Below are 13 crystals of three elements. Their elastic constant C12 and density come from calculations with MACE-MPA-0+D3(BJ) in MACE.

```
crystal      structure  C12 (GPa)  density (g/cm³)
LuYO3             P3m1      154.0              8.0
Ba2Ta2O7         Fd-3m      106.2              7.5
ZrNiGe    half-Heusler      115.5              7.4
Ta2Zn2O7         Fd-3m       85.1              7.4
Sb4Te3S3           R3m       24.1              5.8
SnSiO4          I4_1md       10.2              5.8
YInN2            P-4m2       58.7              5.6
Cs2PtI6          Fm-3m        8.9              5.4
GaIn3Se4          P3m1       26.8              5.2
GaInSe2          P-3m1       27.3              5.2
Al2TeSe           P3m1       22.6              3.9
Li3SbO4          P-43m        5.7              2.3
CSO                R3m        6.5              1.4
```

Crystals with a higher density mostly have a higher elastic constant C12 as well. This is a trend, not a strict rule. The trend does not hold for SnSiO4 and GaInSe2. SnSiO4 has a density of 5.8 g/cm³ and GaInSe2 one of 5.2 g/cm³. Still, the elastic constant C12 of SnSiO4 is lower: 10.2 GPa against 27.3 GPa. The highest elastic constant C12 belongs to LuYO3, with 154.0 GPa. The lowest elastic constant C12 belongs to Li3SbO4, with 5.7 GPa.